### Calculated density of states near the Fermi level and mean nearest-neighbour distance for films that contain nickel

Calculated values of the density of states near the Fermi level and mean nearest-neighbour distance for 17 films that contain nickel are collected in the table. The calculations used PBEsol in VASP.

\begin{tabular}{lrrrr}
\hline
crystal & crystal structure & film & DOS within 0.2 eV of the Fermi level (states/eV per atom) & mean nearest-neighbour distance (Å) \\
\hline
InNi2AuBi(11-20) & P3m1 & 4.4 Å & 0.69 & 2.576 \\
AlInCoNi(110) & – & 8 Å, In at the surface & 0.60 & 2.434 \\
Ti2Ni(111) & antifluorite & 16.7 Å & 1.72 & 2.483 \\
NiO(110) & rock salt & 5.8 Å & 0.79 & 1.975 \\
La2Ni3(110) & Cmce & 8.8 Å & 0.99 & 2.494 \\
AlNi(110) & CsCl type & 22.3 Å & 0.44 & 2.460 \\
NiCu3(111) & – & 8 Å, Cu at the surface & 0.50 & 2.469 \\
NiAs2(001) & Pnnm & 8.9 Å & 0.49 & 2.275 \\
Al3CoNiCu(010) & Amm2 & 4.1 Å & 0.58 & 2.458 \\
Ni3Sn(100) & Pmmn & 4.2 Å & 1.46 & 2.486 \\
MgNi(110) & CsCl type & 12.8 Å & 0.53 & 2.568 \\
CoNiO2(11-20) & R-3m & 7.0 Å & 0.76 & 1.801 \\
NiCu3Ag2(010) & – & 11 Å, Ag at the surface & 0.38 & 2.519 \\
NiRuGe2(110) & P4/mmm & 4.3 Å & 0.63 & 2.497 \\
CdCoNiGe(110) & P4mm & 6.0 Å & 0.83 & 2.444 \\
Al3Ni2(0001) & – & 10 Å, Al at the surface & 0.26 & 2.403 \\
Ni3IrSi4(001) & – & 9 Å, Ir at the surface & 0.41 & 2.336 \\
\hline
\end{tabular}

For these crystals, the density of states near the Fermi level does not follow the mean nearest-neighbour distance in any clear way. Looking at the mean nearest-neighbour distance column, the largest value belongs to InNi2AuBi(11-20) (2.576 Å) and the smallest to CoNiO2(11-20) (1.801 Å).